# Calculated ionisation energy, minimum direct gap and electron affinity of films with (100) faces

The following table gives ionisation energy, minimum direct gap and electron affinity for 20 films with (100) faces. These are calculated values, obtained with the unnamed code at the HSE06 level. Before these calculations, all structures had been relaxed using PBEsol.

```
crystal	crystal structure	film	ionisation energy (eV)	minimum direct gap (eV)	electron affinity (eV)
Al3In2P5(100)	Imm2	4.0 Å	6.310	2.7	3.57
SiO2(100)	P4_12_12	5.0 Å	9.843	7.6	2.24
Sr2ZnAsP(100)	Cmc2_1	8.4 Å	3.414	1.2	2.23
ZnBeGeSnP4(100)	I-4	13.5 Å	5.216	0.7	4.71
BaCu2PbO3(100)	–	13 Å, Pb at the surface	5.121	2.1	3.14
Sr2Ca2Bi2O(100)	Imm2	9.6 Å	3.163	0.6	2.56
Ca4As2O(100)	I4/mmm	11.2 Å	3.062	0.3	2.72
BaCaCu2O3(100)	–	13 Å, Ca at the surface	5.038	3.1	1.99
In2CuAgS4(100)	I-4	11.2 Å	5.683	1.9	3.86
SrCaTi2O6(100)	I-42m	10.8 Å	7.285	4.2	3.13
NbAlO4(100)	P2_1	14.6 Å	8.611	4.0	4.59
Li2ScInO4(100)	I-4m2	10.6 Å	6.071	4.4	2.10
Sn2Pb3Te4Se(100)	I4mm	8.9 Å	4.737	0.9	3.91
PbO2(100)	Pbcn	7.6 Å	8.625	1.3	7.35
AlIn2Sb2As(100)	Imm2	4.4 Å	5.365	1.9	3.45
SrTiO3(100)	I4/mcm	11.0 Å	7.283	4.1	3.21
Cs2NbCuSe4(100)	Fddd	5.7 Å	4.363	1.2	3.14
PbClF(100)	P4/nmm	4.1 Å	7.743	4.9	2.92
Na3LiAgBr2Cl3(100)	Imm2	7.9 Å	6.515	4.1	2.55
SrO2(100)	–	10 Å, O at the surface	5.106	4.0	1.11
```

The minimum direct gap ranges from 0.3 eV for Ca4As2O(100) to 7.6 eV for SiO2(100). On the whole, crystals with a larger minimum direct gap also have a higher ionisation energy.

This does not hold for every pair. Li2ScInO4(100) has the larger minimum direct gap (4.4 eV against 1.3 eV for PbO2(100)), yet its ionisation energy is lower: 6.071 eV against 8.625 eV. The 3 crystals that contain arsenic have a mean minimum direct gap of 1.1 eV, against 3.0 eV for the remainder.